Calculated electron affinity and effective electron mass of sheets that contain antimony

This table collects 6 sheets that contain antimony together with their electron affinity and effective electron mass. The values come from calculations with PBEsol, run in GPAW 26.7.0.

```
crystal,electron affinity (eV),electron mass (mₑ)
MnBiSbTe4,4.13,0.7
ScSbS3,4.38,0.3
Bi2Sb2Te2SeS3,4.84,0.2
Bi3SbTe3Se3,4.89,0.1
HgSbSe2S,5.03,0.1
GeSnSb4S8,5.12,0.2
```

As a general tendency, the effective electron mass is smaller where the electron affinity is larger. GeSnSb4S8 and Bi3SbTe3Se3 go against this. With 5.12 eV, GeSnSb4S8 has the larger electron affinity (for Bi3SbTe3Se3 it is 4.89 eV), but the effective electron mass of GeSnSb4S8, 0.2 mₑ, is larger than that of Bi3SbTe3Se3, 0.1 mₑ. The crystals that contain selenium, 3 in all, have a mean effective electron mass of 0.1 mₑ, while the other crystals have a mean of 0.4 mₑ.